For 10 crystals that contain zirconium, we report the band gaps as obtained from calculations with vdW-DF-cx, run in SIESTA. Structural relaxation was done in a separate, earlier step with PBEsol, and the values here were computed on the resulting structures. The column with the mean atomic mass is taken from the formula of each crystal rather than from the calculations. Not every crystal here is known to be makeable, since calculations of this kind do not settle that question, and some exist only on paper.

\begin{tabular}{lrrr}
\hline
crystal & structure & band gap (eV) & mean atomic mass (u) \\
\hline
ZrO2 & Pbca & 3.73 & 41 \\
ZrO2 & P2\_1/c & 3.51 & 41 \\
Ba2Zr2Ti3O12 & R-3 & 2.97 & 42 \\
Ba2Zr2Ge3O12 & R-3 & 3.26 & 46 \\
KLaZr2O6 & Pmm2 & 3.19 & 46 \\
Zr3HfC4 & Pm-3m & 0.00 & 63 \\
Zr2Si & I4/mcm & 0.00 & 70 \\
ZrHfSi2 & P2\_1/m & 0.00 & 81 \\
ZrWSi2 & Pmmm & 0.00 & 83 \\
ZrHf5 & P-6m2 & 0.00 & 164 \\
\hline
\end{tabular}

For the 5 crystals that contain oxygen, the mean band gap comes to 3.33 eV, against 0.00 eV for the other entries. A higher mean atomic mass mostly goes together with a smaller band gap in this set, with some exceptions. Set against Ba2Zr2Ti3O12, Ba2Zr2Ge3O12 breaks the pattern: with 46 u its mean atomic mass is higher than the 42 u of Ba2Zr2Ti3O12, but with 3.26 eV its band gap is larger than the 2.97 eV of Ba2Zr2Ti3O12.